**Calculated surface energy and mean nearest-neighbour distance of films that contain silver**

The table contains 12 films that contain silver. For each crystal it shows the surface energy and mean nearest-neighbour distance, calculated with PET-OMat-S in UPET.

| crystal | crystal structure | film | surface energy (J/m²) | mean nearest-neighbour distance (Å) |
|---|---|---|---|---|
| NaAgBrCl(11-20) | R3m | 4.1 Å | 0.1 | 2.51 |
| InAgS2(110) | I-42d | 8.4 Å | 0.3 | 2.46 |
| CaAg(100) | Cmcm | 8.2 Å | 0.6 | 3.00 |
| LiInAg2(110) | Heusler | 4.7 Å | 0.6 | 2.82 |
| CeAg2As2(11-20) | P-3m1 | 4.4 Å | 0.7 | 2.68 |
| AgAu(11-20) | R-3m | 4.4 Å | 0.9 | 2.85 |
| Al3Ag(010) | R-3m | 4.3 Å | 0.9 | 2.77 |
| YAgPb(10-10) | P-62m | 13.1 Å | 1.0 | 3.00 |
| AlCuAg2(11-20) | P3m1 | 7.1 Å | 1.0 | 2.57 |
| HfTiAg(100) | I4mm | 7.7 Å | 1.8 | 2.83 |
| Hf2Ag(100) | I4/mmm | 8.0 Å | 1.8 | 2.96 |
| Ti2AlCo4Ag(100) | Cmmm | 15.1 Å | 2.1 | 2.48 |

The highest surface energy in the table belongs to Ti2AlCo4Ag(100) (2.1 J/m²), and the lowest to NaAgBrCl(11-20) (0.1 J/m²). In this table, the mean nearest-neighbour distance and the surface energy show no clear relation. Although LiInAg2(110) and HfTiAg(100) are almost equal in mean nearest-neighbour distance (2.82 Å, 2.83 Å), they differ clearly in surface energy (0.6 J/m², 1.8 J/m²).